The data set covers 8 films with (11-20) faces. Their electron affinity, surface energy, ionisation energy and band gap are computed values, from r2SCAN calculations run in GPAW 26.7.0.

| crystal | crystal structure | film | electron affinity (eV) | surface energy (J/m²) | ionisation energy (eV) | band gap (eV) |
|---|---|---|---|---|---|---|
| MgCdS2(11-20) | R-3m | 11.4 Å | 4.0 | 0.852 | 5.349 | 1.3 |
| ZnCdSe2(11-20) | R3m | 6.2 Å | 3.8 | 0.382 | 5.910 | 2.1 |
| AlGa4As5(11-20) | R3m | 4.0 Å | 3.6 | 0.589 | 5.588 | 2.0 |
| In3AsP2(11-20) | P3m1 | 4.2 Å | 3.5 | 0.538 | 5.512 | 2.0 |
| ZnCd2TeSe2(11-20) | P3m1 | 4.4 Å | 3.5 | 0.289 | 5.856 | 2.4 |
| KAsF6(11-20) | R-3 | 3.7 Å | 3.0 | 0.117 | 9.867 | 6.8 |
| Li2HCl(11-20) | R-3m | 11.6 Å | 1.5 | 0.308 | 5.686 | 4.2 |
| LuYO3(11-20) | P3m1 | 7.3 Å | 1.4 | 1.625 | 4.557 | 3.1 |

Sorting the table by surface energy shows that the ionisation energy is mostly lower where the surface energy is higher, though not in every case. The trend does not hold for ZnCdSe2(11-20) and ZnCd2TeSe2(11-20). Although ZnCdSe2(11-20) has the higher surface energy of the two (0.382 J/m² versus 0.289 J/m²), its ionisation energy of 5.910 eV is higher than that of ZnCd2TeSe2(11-20) (5.856 eV).